**Density of states near the Fermi level and Fermi velocity of crystals that contain niobium**

This table gives calculated density of states near the Fermi level and Fermi velocity of 11 crystals that contain niobium. The calculations were done with PBEsol in Elk. The crystal structures had been relaxed with PBE before these calculations. Mean atomic masses are taken from the formulas, not from the calculations.

| crystal | structure | DOS within 0.2 eV of the Fermi level (states/eV per atom) | mean atomic mass (u) | mean Fermi velocity (×10⁵ m/s) |
|---|---|---|---|---|
| NbW | CsCl type | 0.622 | 138.4 | 7.80 |
| HfNbCN | P4/mmm | 0.363 | 74.4 | 7.80 |
| TiNbCN | P4/mmm | 0.388 | 41.7 | 7.10 |
| NbRe | Cmmm | 0.584 | 139.6 | 6.90 |
| ZrNbC2 | P4/mmm | 0.318 | 52.0 | 6.60 |
| NbVC2 | R-3m | 0.442 | 42.0 | 4.75 |
| TaNbN2 | P-3m1 | 0.270 | 75.5 | 4.44 |
| NbAlRu2 | P4/mmm | 0.308 | 80.5 | 4.43 |
| Nb2CN | Pmm2 | 0.551 | 53.0 | 3.62 |
| NbGa3 | I4/mmm | 0.169 | 75.5 | 3.34 |
| NbCo3 | Cu3Au type | 1.052 | 67.4 | 2.49 |

Compared crystal by crystal, density of states near the Fermi level and Fermi velocity follow no recognizable pattern.